### Calculated maximum atomic spin moment and distance to the site's neighbours of point defects in crystals that contain antimony

For 17 point defects in crystals that contain antimony, the table gives maximum atomic spin moment and distance to the site's neighbours as calculated with PBE in the unnamed plane-wave code.

```
crystal	crystal structure	defect	max. spin moment of an atom (μB)	mean distance to neighbours (Å)
SrLiSbS3	P2_1/c	Ni-doped, cell of 24 atoms	0.776	2.33
FeSb3	Im-3	Ge-doped, cell of 32 atoms	1.096	2.33
ZnSb2O4	P4_2/mbc	Cu-doped, cell of 28 atoms	0.621	2.16
InFe2Co4Sb	R-3m	Sn-doped, cell of 32 atoms	2.946	2.76
Sb2Se3	–	6.25% Ge, sheet	0.148	2.77
PbSbClO2	Cmcm	Ga-doped, cell of 30 atoms	0.183	2.11
NiSbO3	R3	Cl-doped, cell of 40 atoms	1.430	2.60
LaCrSb3	Pbcm	12.5% V	2.606	2.82
CaSb2O6	P-31m	16.7% N	0.675	2.09
NaSb3F10	P6_3	Pb-doped, cell of 28 atoms	0.129	2.36
LaFe4Sb12	Im-3	4.17% Si	0.480	2.34
Na3SbSeS3	R3m	Mo-doped, cell of 32 atoms	0.519	2.29
CrSb2	Pnnm	Sn-doped, cell of 24 atoms	2.917	2.81
GdYSb2	R-3m	Zr-doped, cell of 28 atoms	6.948	3.00
KSbO3	R-3	Sn-doped, cell of 40 atoms	0.116	2.10
Bi3SbTe6	–	Mn-doped, sheet, cell of 20 atoms	3.797	2.86
Bi2Sb2Te2SeS3	–	25% Si, sheet	0.145	2.20
```

A tendency is clear: where the distance to the site's neighbours is larger, the maximum atomic spin moment is mostly larger too. Pb-doped NaSb3F10 runs against this: its distance to the site's neighbours is larger than that of CaSb2O6 with 16.7% N (2.36 Å against 2.09 Å), yet its maximum atomic spin moment, 0.129 μB, is smaller than the 0.675 μB of CaSb2O6 with 16.7% N.